Data set: band gap, density and volume per atom of crystals of four elements

Included here are 12 crystals of four elements, each with its band gap, density and volume per atom. The calculations were carried out in the unnamed plane-wave code at the r2SCAN level.

```
crystal	structure	band gap (eV)	density (g/cm³)	volume per atom (Å³)
Na2LiRh3O6	C2/m	1.7	6.12	10.3
KLaCr2O6	P4/mmm	0.0	5.62	11.2
Na2HfZnO4	C2/m	3.6	6.38	11.5
Ba2CaTi3O9	Cmmm	2.2	5.42	12.3
Ti2SnPb3O9	Cmmm	2.7	8.56	12.7
Co2NiRuSi8	Pmmm	0.0	5.27	13.2
B7Sb2As2P3	R3m	0.4	4.75	14.0
Ba2SrHf3O9	Cmmm	4.2	8.02	14.4
Si6GeSnO16	C2	4.7	2.86	14.9
ZrTi3Co4Sb4	P-43m	1.1	7.70	17.2
ScZnCuSe3	Cm	1.4	4.78	23.8
Mg4CdSe2S3	R3m	2.7	3.13	24.6
```

Taking only the 7 crystals that contain oxygen, the mean band gap comes to 2.7 eV. The other crystals give a mean of 1.1 eV. The volume per atom of a crystal here gives little indication of its band gap.